## Zinc vacancies and their calculated defect formation energy, maximum shift of a host atom and outward shift of the neighbours

For 11 zinc vacancies, the defect formation energy, maximum shift of a host atom and outward shift of the neighbours were calculated with r2SCAN, using VASP 6.6.1. The results are given in the table below.

```
crystal	crystal structure	defect	defect formation energy (eV)	max. shift of a host atom (Å)	mean outward shift of neighbours (Å)
ZnTe	zinc blende	Zn vacancy, cell of 31 atoms	1.266	0.2	-0.15
ZnHgSe2	R3m	Zn vacancy, cell of 27 atoms	3.065	0.3	-0.06
Zn3Cd3SeS5	Cm	Zn vacancy (site 1 of 3), cell of 23 atoms	3.979	0.4	0.06
Mg3Zn3SeS5	P3m1	Zn vacancy (next to 4 S), cell of 35 atoms	4.659	0.1	0.08
ZnGeP2	P-4m2	Zn vacancy, cell of 31 atoms	3.034	0.2	-0.19
Mg3ZnO4	Cmmm	Zn vacancy, cell of 31 atoms	5.827	0.1	0.11
Zn4Si3GeN8	P1	Zn vacancy (site 1 of 4), cell of 31 atoms	5.201	0.2	0.12
SrZn2P2	P-3m1	Zn vacancy, cell of 29 atoms	2.722	0.1	0.04
Mg2Zn2CdO5	Cm	Zn vacancy (site 1 of 2), cell of 29 atoms	6.418	0.3	0.26
LiZn3	P6_3/mmc	Zn vacancy, cell of 23 atoms	0.963	0.1	-0.01
ZnS	P6_3mc	Zn vacancy (site 2 of 3), cell of 35 atoms	4.628	0.1	-0.04
```

The defect formation energy is highest for the Zn vacancy in Mg2Zn2CdO5, at 6.418 eV, and lowest for the Zn vacancy in LiZn3, at 0.963 eV. The outward shift of the neighbours broadly follows the defect formation energy: where the defect formation energy is higher, the outward shift of the neighbours is mostly larger too. An exception is found in the Zn vacancy in ZnGeP2 and the Zn vacancy in LiZn3: although the defect formation energy of the Zn vacancy in ZnGeP2 is higher (3.034 eV against 0.963 eV), its outward shift of the neighbours is smaller than that of the Zn vacancy in LiZn3 (−0.19 Å against −0.01 Å). All defects considered are neutral. Their energies are given for atoms exchanged with the pure elements.